Calculated effective electron mass, minimum direct gap and effective hole mass of crystals that contain sulfur

I calculated the effective electron mass, minimum direct gap and effective hole mass of 16 crystals that contain sulfur with LDA (VWN), using FLEUR, and collected the results in the table below. I took the crystal structures as relaxed with PBE+D3(BJ) and did not relax them again. I should point out that these calculations say nothing about whether every crystal listed can actually be made. Some are known only on paper.

\begin{tabular}{lrrr}
\hline
crystal & electron mass (mₑ) & minimum direct gap (eV) & hole mass (mₑ) \\
\hline
Cd3Bi2S2Cl8 (C2/m) & 0.71 & 2.646 & 1.7 \\
PtSnS4 (P3m1) & 0.53 & 1.352 & 1.1 \\
SiSn3S8 (P-3m1) & 0.48 & 1.230 & 1.0 \\
MoSeS (P6\_3mc) & 0.53 & 1.593 & 0.8 \\
WSeS (P6\_3mc) & 0.46 & 1.702 & 0.7 \\
MoS2 (P6\_3/mmc) & 0.56 & 1.698 & 0.7 \\
WMoS4 (P-6m2) & 0.53 & 1.551 & 0.7 \\
HfS2 (CdI2 type) & 0.52 & 1.626 & 0.6 \\
Sn3Se4S2 (R3) & 0.28 & 0.743 & 0.6 \\
HfPtS4 (P2/m) & 0.43 & 0.792 & 0.6 \\
HgSnS3 (R-3) & 0.07 & 0.378 & 0.4 \\
ZrSnSe2S2 (P3m1) & 0.39 & 1.031 & 0.3 \\
Zr2SeS3 (P3m1) & 0.62 & 0.932 & 0.3 \\
Ga3InSeS3 (P3m1) & 0.14 & 0.876 & 0.3 \\
Hf3Se2S4 (P3m1) & 0.50 & 1.171 & 0.3 \\
In2SeS (P-3m1) & 0.07 & 0.332 & 0.1 \\
\hline
\end{tabular}

The minimum direct gap ranges from 0.332 eV for In2SeS up to 2.646 eV for Cd3Bi2S2Cl8. On the whole, a larger effective electron mass goes with a larger minimum direct gap in this table. Zr2SeS3 has a larger effective electron mass than WSeS (0.62 mₑ against 0.46 mₑ), yet its minimum direct gap is smaller (0.932 eV against 1.702 eV).